For each of 8 point defects in crystals that contain indium, the table gives the change in volume per atom and distance to the site's neighbours as calculated with PBEsol in VASP 6.6.1.

| crystal | crystal structure | defect | change in volume (%) | mean distance to neighbours (Å) |
|---|---|---|---|---|
| Ga3InAs2P2 | R3m | N-doped, cell of 32 atoms | -2.83 | 2.15 |
| GaInAsN | Pmm2 | 12.5% Si, −2% biaxial strain in the (100) plane | -2.03 | 2.46 |
| In2Pt | antifluorite | 25% Mg | -1.63 | 2.75 |
| In2Ag3Sn | P4/mmm | Hg-doped, cell of 24 atoms | -0.32 | 3.03 |
| GaInP2 | I-42d | Al-doped, cell of 32 atoms | 0.15 | 2.37 |
| GaIn3SbP3 | Pmm2 | 8.33% Sn | 0.43 | 2.72 |
| InN | wurtzite | 25% Cd | 0.89 | 2.20 |
| ScGaIn2N4 | P3m1 | Cd-doped, cell of 32 atoms | 1.82 | 2.24 |

No clear relation between distance to the site's neighbours and change in volume per atom appears in this table. For the 3 members that contain nitrogen, the mean distance to the site's neighbours is 2.30 Å. For all other members it is 2.60 Å. The distance to the site's neighbours of In2Pt with 25% Mg, 2.75 Å, is close to that of GaIn3SbP3 with 8.33% Sn, 2.72 Å. Their change in volume per atom differs markedly, -1.63 % against 0.43 %.